A table of nitrogen interstitials with their defect formation energy and maximum shift of a host atom

Calculations with LDA in VASP give the defect formation energy and maximum shift of a host atom for the 6 nitrogen interstitials in the table below.

\begin{tabular}{lrrrr}
\hline
crystal & crystal structure & defect & defect formation energy (eV) & max. shift of a host atom (Å) \\
\hline
Al & fcc & N interstitial, cell of 28 atoms & -1.48 & 0.1 \\
Si3Ge3N8 & P-6 & N interstitial, cell of 29 atoms & 4.44 & 0.5 \\
ScN & rock salt & N interstitial, cell of 33 atoms & 3.60 & 0.6 \\
TaNb3N4 & Pmm2 & N interstitial, cell of 33 atoms & 4.02 & 0.7 \\
TaNbC2 & P4/mmm & N interstitial, cell of 33 atoms & 3.41 & 0.2 \\
Zr2Zn & I4/mmm & N interstitial, cell of 28 atoms & -3.60 & 0.1 \\
\hline
\end{tabular}

The 3 crystals that contain nitrogen have a mean maximum shift of a host atom of 0.6 Å, the others one of 0.1 Å. Crystals with a higher defect formation energy mostly have a larger maximum shift of a host atom as well. One exception: the N interstitial in Si3Ge3N8 has a higher defect formation energy than the N interstitial in ScN (4.44 eV against 3.60 eV), while its maximum shift of a host atom is smaller (0.5 Å against 0.6 Å).

All defects here are neutral. Their energies are given for atoms exchanged with the pure elements.